**Maximum gap near the Fermi level, distance to the site's neighbours and change in volume per atom of point defects in crystals that contain selenium**

For 8 point defects in crystals that contain selenium, maximum gap near the Fermi level, distance to the site's neighbours and change in volume per atom were computed using PBEsol in GPAW 26.7.0, and the results are collected below.

```
crystal    crystal structure                      defect  max. gap near the Fermi level (eV)  mean distance to neighbours (Å)  change in volume (%)
ZnCd3Se4                P3m1  Ag-doped, cell of 32 atoms                               0.404                            2.564                -0.831
RbAu3Se2               P-3m1                    8.33% Sb                               0.857                            2.618                 0.074
MgSe             zinc blende                    12.5% Al                               2.001                            2.500                 0.156
ZnSe                  P6_3mc  Al-doped, cell of 36 atoms                               1.086                            2.430                 1.249
ZnCdSe2                 P3m1                    5.56% Cl                               0.601                            2.680                 1.360
Cd4TeSeS2              I-42m   I-doped, cell of 32 atoms                               0.520                            2.978                 1.448
BaGa4Se7                  Pc   I-doped, cell of 24 atoms                               1.075                            2.821                 3.867
Pb2SeS                P4/mmm                       25% I                               0.285                            3.182                 5.111
```

The change in volume per atom ranges from -0.831 % for Ag-doped ZnCd3Se4 to 5.111 % for Pb2SeS with 25% I. Broadly, where the change in volume per atom is larger, the distance to the site's neighbours is larger too. Compare Al-doped ZnSe with Ag-doped ZnCd3Se4. The change in volume per atom of Al-doped ZnSe is 1.249 %, that of Ag-doped ZnCd3Se4 -0.831 %, and yet the distance to the site's neighbours of Al-doped ZnSe (2.430 Å) is smaller than that of Ag-doped ZnCd3Se4 (2.564 Å).